Crystals of the CdI2 type: minimum optical phonon frequency, lattice parameter c and maximum zone-centre phonon frequency without LO shift

The numbers below are calculated, not measured. They give minimum optical phonon frequency, lattice parameter c and maximum zone-centre phonon frequency without LO shift for 11 crystals of the CdI2 type, from PBE runs in VASP.

| crystal | min. optical phonon at Γ (cm⁻¹) | c (Å) | max. phonon at Γ, no LO shift (cm⁻¹) |
|---|---|---|---|
| Al2Tl | 20.2 | 7.72 | 236.4 |
| LiAu2 | 34.5 | 6.87 | 399.0 |
| Pt2Rh | 73.8 | 6.79 | 197.8 |
| Cu2Pt | 79.1 | 6.39 | 235.0 |
| BaSi2 | 135.9 | 5.34 | 390.3 |
| PdTe2 | 70.1 | 5.23 | 173.8 |
| SrSi2 | 146.4 | 5.16 | 401.8 |
| Li2F | 192.3 | 5.05 | 514.5 |
| CaSi2 | 173.5 | 4.94 | 421.7 |
| Ti2O | 159.5 | 4.81 | 478.9 |
| V2B | 232.1 | 4.59 | 648.6 |

Lattice parameter c and minimum optical phonon frequency tend to go opposite ways. Where the lattice parameter c is larger, the minimum optical phonon frequency is usually lower. PdTe2 and Cu2Pt are a counterexample. With 6.39 Å against 5.23 Å, Cu2Pt has the larger lattice parameter c. But its minimum optical phonon frequency is higher: 79.1 cm⁻¹, against 70.1 cm⁻¹ for PdTe2.

Li2F does not follow the tendency either, compared with Ti2O. Its lattice parameter c is larger, at 5.05 Å against 4.81 Å. Its minimum optical phonon frequency is higher, though, at 192.3 cm⁻¹ against 159.5 cm⁻¹. Look at CaSi2 4.94 Å, SrSi2 5.16 Å, BaSi2 5.34 Å. One element goes down its group, and the lattice parameter c goes up every time.